**Table of density of states near the Fermi level and net spin moment per atom for films with (110) faces that contain cobalt**

Scope: 7 films with (110) faces that contain cobalt. Quantities: density of states near the Fermi level and net spin moment per atom. Method: PBE, run in Quantum ESPRESSO.

| crystal | crystal structure | film | DOS within 0.2 eV of the Fermi level (states/eV per atom) | net moment per atom (μB) |
|---|---|---|---|---|
| Co2Ni5(110) | – | 9 Å, Co at the surface | 1.48 | 1.042 |
| CoNiPt2(110) | Pmmm | 6.5 Å | 1.34 | 0.927 |
| CoNiCuIr(110) | Pmm2 | 4.2 Å | 1.26 | 0.774 |
| Co2Pd(110) | I4/mmm | 5.6 Å | 1.11 | 1.380 |
| CoGe(110) | CsCl type | 4.1 Å | 1.00 | 0.318 |
| TiCo(110) | CsCl type | 6.3 Å | 0.74 | 0.034 |
| Co3Ir2Si5(110) | – | 10 Å, Ir at the surface | 0.48 | 0.170 |

The extremes of density of states near the Fermi level are 1.48 states/eV per atom for Co2Ni5(110) and 0.48 states/eV per atom for Co3Ir2Si5(110). The density of states near the Fermi level and the net spin moment per atom tend to rise together. Where the density of states near the Fermi level is higher, the net spin moment per atom is mostly larger. One exception is CoNiPt2(110) against Co2Pd(110): CoNiPt2(110) has the higher density of states near the Fermi level (1.34 states/eV per atom against 1.11 states/eV per atom), yet its net spin moment per atom is smaller (0.927 μB against 1.380 μB).